The density, formation energy and net spin moment per atom of crystals of three elements from calculation

We calculated the density, formation energy and net spin moment per atom of 11 crystals of three elements with PBEsol in VASP 6.6.1. The table collects the results.

<table>
<tr><th>crystal</th><th>density (g/cm³)</th><th>formation energy (eV/atom)</th><th>net moment per atom (μB)</th></tr>
<tr><td>AgRu3Si2 (P6/mmm)</td><td>8.45</td><td>0.142</td><td>0.3</td></tr>
<tr><td>Fe9CoPd2 (P4/mmm)</td><td>8.98</td><td>0.061</td><td>2.2</td></tr>
<tr><td>ErZrHf2 (Pmm2)</td><td>11.10</td><td>0.055</td><td>0.6</td></tr>
<tr><td>Fe9Pd2Pt (P4/mmm)</td><td>10.18</td><td>0.051</td><td>2.1</td></tr>
<tr><td>Mn2GaB (Pmn2_1)</td><td>7.24</td><td>−0.082</td><td>1.0</td></tr>
<tr><td>V3PtSi4 (Pm)</td><td>7.23</td><td>−0.371</td><td>0.1</td></tr>
<tr><td>MnRh2Sn (Heusler)</td><td>10.56</td><td>−0.406</td><td>1.2</td></tr>
<tr><td>MnZnSe2 (P3m1)</td><td>4.91</td><td>−0.426</td><td>1.2</td></tr>
<tr><td>MgCu4O5 (P6_3mc)</td><td>5.28</td><td>−0.898</td><td>0.0</td></tr>
<tr><td>CaCrO2 (P4/mmm)</td><td>4.40</td><td>−2.230</td><td>0.7</td></tr>
<tr><td>YCrO3 (cubic perovskite)</td><td>5.84</td><td>−2.626</td><td>0.6</td></tr>
</table>

- Crystals with a higher formation energy tend to have a higher density.
- One exception is AgRu3Si2, whose formation energy (0.142 eV/atom) is higher than that of MnRh2Sn (−0.406 eV/atom) while its density (8.45 g/cm³) is lower than that of MnRh2Sn (10.56 g/cm³).
- The formation energy ranges from −2.626 eV/atom for YCrO3 to 0.142 eV/atom for AgRu3Si2.